# Calculated volume per atom, density and maximum zone-centre phonon frequency without LO shift of crystals that contain rhenium

For this part of the work we calculated the volume per atom, density and maximum zone-centre phonon frequency without LO shift of 14 crystals that contain rhenium, using MACE-MPA-0 as implemented in MACE, and the results are collected in the table below.

| crystal | structure | volume per atom (Å³) | density (g/cm³) | max. phonon at Γ, no LO shift (cm⁻¹) |
|---|---|---|---|---|
| Re3Mo | Pmm2 | 15.374 | 17.675 | 139.63 |
| FeCuRe2 | Pmm2 | 13.359 | 15.284 | 212.82 |
| GaCo2Re | Heusler | 12.489 | 12.425 | 197.88 |
| NiReSb | half-Heusler | 16.896 | 12.011 | 207.05 |
| Ni4Re | I4/m | 11.685 | 11.965 | 263.38 |
| NiReAs | half-Heusler | 15.147 | 11.687 | 172.46 |
| TiReB | Fmmm | 11.882 | 11.408 | 443.36 |
| BaReBiSb | I4/mmm | 29.721 | 9.139 | 135.52 |
| Cu2ReMoO6 | R-3 | 11.218 | 7.479 | 596.19 |
| Cr3ReSi4 | R3 | 12.964 | 7.278 | 428.50 |
| ReWO6 | Pmma | 14.003 | 6.908 | 945.54 |
| Na2ReMoO6 | R-3 | 12.039 | 5.850 | 638.28 |
| Re2SO9 | Cmmm | 13.410 | 5.660 | 692.70 |
| Sr2MgReSe6 | Fm-3m | 26.254 | 5.437 | 255.22 |

As the density becomes higher, the maximum zone-centre phonon frequency without LO shift generally becomes lower, though a few crystals may depart from this pattern. The comparison between FeCuRe2 and BaReBiSb runs the other way. Although the density of FeCuRe2 is higher, at 15.284 g/cm³ against 9.139 g/cm³, its maximum zone-centre phonon frequency without LO shift is higher, at 212.82 cm⁻¹ against 135.52 cm⁻¹. Of all the entries, ReWO6 shows the highest maximum zone-centre phonon frequency without LO shift, namely 945.54 cm⁻¹, and BaReBiSb the lowest, namely 135.52 cm⁻¹.